Surface energy and maximum atomic spin moment across films that contain silver

Calculations with PBE in Quantum ESPRESSO 7.5 gave the surface energy and maximum atomic spin moment listed here. The table holds 9 films that contain silver.

| crystal | crystal structure | film | surface energy (J/m²) | max. spin moment of an atom (μB) |
|---|---|---|---|---|
| CoAg(11-20) | WC type | 6.8 Å | 0.976 | 1.88 |
| CrAgSe2(11-20) | R3m | 5.6 Å | 0.469 | 2.95 |
| CoCuAg(010) | P2_1/m | 5.4 Å | 1.230 | 1.90 |
| CoCu2Ag(110) | P4/mmm | 7.6 Å | 1.250 | 1.82 |
| CrAgS2(11-20) | R3m | 3.5 Å | 0.394 | 2.63 |
| NiAg2Pd(110) | Pmmm | 4.6 Å | 1.011 | 0.72 |
| NiAg(11-20) | WC type | 6.8 Å | 1.033 | 0.65 |
| Mn2NiAg(110) | P4/mmm | 8.1 Å | 1.303 | 3.76 |
| Ag2Ru(111) | antifluorite | 7.2 Å | 0.797 | 1.71 |

The maximum atomic spin moment ranges from 0.65 μB for NiAg(11-20) to 3.76 μB for Mn2NiAg(110). Surface energy does not tell us much about maximum atomic spin moment here. There is no clear pattern.